## Computed substitution energy, change in volume per atom, maximum gap near the Fermi level and distance to the site's neighbours for sulfur-doped crystals that contain selenium

Below are the calculated substitution energy, change in volume per atom, maximum gap near the Fermi level and distance to the site's neighbours of 9 sulfur-doped crystals that contain selenium. All values come from rev-vdW-DF2 calculations in VASP 6.6.1.

```
crystal	crystal structure	defect	substitution energy (eV)	change in volume (%)	max. gap near the Fermi level (eV)	mean distance to neighbours (Å)
BiSbTeSe2	Cm	S-doped, cell of 30 atoms	-0.1	-0.51	0.35	2.75
Ge2SnTe2Se	P3m1	S-doped, cell of 24 atoms	-0.1	-0.83	0.32	2.85
WMoTe3Se	P3m1	S-doped, cell of 24 atoms	-0.4	-0.71	0.51	2.44
Mo2Te3Se	P3m1	S-doped, cell of 24 atoms	-0.4	-0.79	0.50	2.44
WMoTe2Se2	P3m1	S-doped, cell of 24 atoms	-0.4	-0.76	0.66	2.43
AlSe	P-6m2	S-doped, cell of 32 atoms	-0.5	-0.80	1.18	2.35
MoSe2	R3m	S-doped, cell of 36 atoms	-0.5	-0.47	0.82	2.41
ZrHf3Se8	P2/m	S-doped, cell of 24 atoms	-0.6	-0.66	0.32	2.54
W3MoSe8	P-6m2	S-doped, cell of 36 atoms	-0.6	-0.51	0.89	2.42
```

As a tendency, the distance to the site's neighbours is smaller for the crystals with a larger maximum gap near the Fermi level. The tendency fails for S-doped BiSbTeSe2 and S-doped ZrHf3Se8. Although S-doped BiSbTeSe2 has the larger maximum gap near the Fermi level, 0.35 eV against 0.32 eV, its distance to the site's neighbours of 2.75 Å is larger than the 2.54 Å of S-doped ZrHf3Se8. Averaged over the 5 crystals that contain tellurium, the maximum gap near the Fermi level is 0.47 eV, compared with 0.80 eV for the rest. Defect energies are for neutral defects, with atoms exchanged against the pure elements.